# Table of band gap, density and volume per atom for crystals that contain phosphorus

Calculations with WC in ABINIT give the band gap, density and volume per atom of the 14 crystals that contain phosphorus shown in the table. The column for mean atomic mass reflects the formula alone, not the calculations.

```
crystal           band gap (eV)  mean atomic mass (u)  density (g/cm³)  volume per atom (Å³)
TaP (WC type)               0.0                105.96             11.3                15.578
TaP (rock salt)             0.0                105.96             11.1                15.858
TaNbP2 (Imm2)               0.0                 83.95              8.9                15.606
NbP (WC type)               0.0                 61.94              6.6                15.692
NbP (rock salt)             0.0                 61.94              6.5                15.938
NbP (P6_3/mmc)              0.0                 61.94              5.4                19.001
AlSbP2 (P3m1)               0.0                 52.67              3.5                25.239
GaAlP2 (P-4m2)              1.5                 39.66              3.2                20.341
BP (zinc blende)            1.1                 20.89              3.0                11.574
AlB3P4 (P-43m)              0.8                 22.91              2.8                13.703
AlBP2 (P-4m2)               0.5                 24.93              2.6                15.722
B6P (R-3m)                  2.4                 13.69              2.6                 8.674
Al3BP4 (P-43m)              1.0                 26.96              2.5                18.005
MgBe2P2 (P-3m1)             0.6                 20.86              2.5                14.125
```

Crystals that contain tantalum, 3 in number, average a density of 10.4 g/cm³, the others 3.7 g/cm³. Density and mean atomic mass tend to rise together, a higher density mostly going with a higher mean atomic mass. BP departs from this: its density is higher than that of Al3BP4 (3.0 g/cm³ against 2.5 g/cm³), yet its mean atomic mass is lower (20.89 u against 26.96 u). Although the atoms of Al3BP4 are heavier than those of BP, each occupies 18.005 Å³ against 11.574 Å³, which makes Al3BP4 the less dense crystal.

Band gaps calculated with WC are usually smaller than measured ones.